## Minimum direct gap, mean nearest-neighbour distance and density in crystals that contain gallium

Here we compare 11 crystals that contain gallium. We calculate their minimum direct gap, mean nearest-neighbour distance and density with SCAN, using GPAW 26.7.0. The formula fixes the mean atomic mass, so no calculation enters it.

```
crystal             minimum direct gap (eV)  mean nearest-neighbour distance (Å)  density (g/cm³)  mean atomic mass (u)
GaN (zinc blende)                       2.1                               1.9665            5.938                 41.87
GaAs (wurtzite)                         0.7                               2.4534            5.264                 72.32
GaAs (zinc blende)                      0.8                               2.4566            5.262                 72.32
AlGa2InAs4 (P-4m2)                      0.7                               2.4828            5.007                 72.62
GaInAsP (Pmm2)                          0.6                               2.4585            5.003                 72.61
Ga2AsP (P3m1)                           1.2                               2.3960            4.708                 61.34
GaAlAs2 (P3m1)                          1.1                               2.4539            4.482                 61.64
Ga3InP4 (P-43m)                         1.6                               2.4007            4.291                 55.99
GaP (zinc blende)                       2.2                               2.3708            4.075                 50.35
Al2Ga2AsP3 (Amm2)                       1.8                               2.3809            3.564                 45.16
Al2GaInP4 (Cm)                          2.1                               2.3798            3.481                 45.30
```

Crystals with a larger mean nearest-neighbour distance mostly have a smaller minimum direct gap. The tendency fails for GaAs (zinc blende) against GaAs (wurtzite): the mean nearest-neighbour distance of GaAs (zinc blende) is larger (2.4566 Å versus 2.4534 Å), and still its minimum direct gap is larger (0.8 eV versus 0.7 eV). For Ga2AsP and Al2GaInP4, the mean nearest-neighbour distance is almost equal at 2.3960 Å and 2.3798 Å, whereas the minimum direct gap comes to 1.2 eV and 2.1 eV.